### Minimum direct gaps across a set of crystals that contain oxygen

For this exercise we calculated the minimum direct gaps of 11 crystals that contain oxygen with BLYP, using SIESTA, and collected the results in the table. The crystal structures had been relaxed with LDA before these calculations. Mind that the mean atomic mass was not calculated in the same sense as the other columns: it is fixed by the chemical formula.

| crystal | structure | minimum direct gap (eV) | mean atomic mass (u) |
|---|---|---|---|
| Ca2TiSnO6 | P4/mmm | 3.263 | 34.3 |
| BaSrTi2O6 | Fm-3m | 1.902 | 41.7 |
| Sr2TiSnO6 | P4/mmm | 3.200 | 43.8 |
| TaAlGe2O6 | Fm-3m | 2.136 | 44.9 |
| HfSiO4 | Cmmm | 1.914 | 45.1 |
| Sr2MgWO6 | I4/m | 3.107 | 47.9 |
| Ba2TiSnO6 | P4/mmm | 3.024 | 53.7 |
| ZrHfO4 | Pmmn | 4.213 | 55.6 |
| Sr2CdWO6 | I4/m | 3.062 | 56.7 |
| Ti2SnPb3O9 | Cm | 2.674 | 65.3 |
| TiSnPb2O6 | P4/mmm | 2.471 | 67.7 |

The minimum direct gap ranges from 1.902 eV for BaSrTi2O6 to 4.213 eV for ZrHfO4. The mean atomic mass does not follow the minimum direct gap in any recognisable way in this set. In the series Ca2TiSnO6 3.263 eV, Sr2TiSnO6 3.200 eV, Ba2TiSnO6 3.024 eV, one element moves down its group of the periodic table, and the minimum direct gap falls at each step.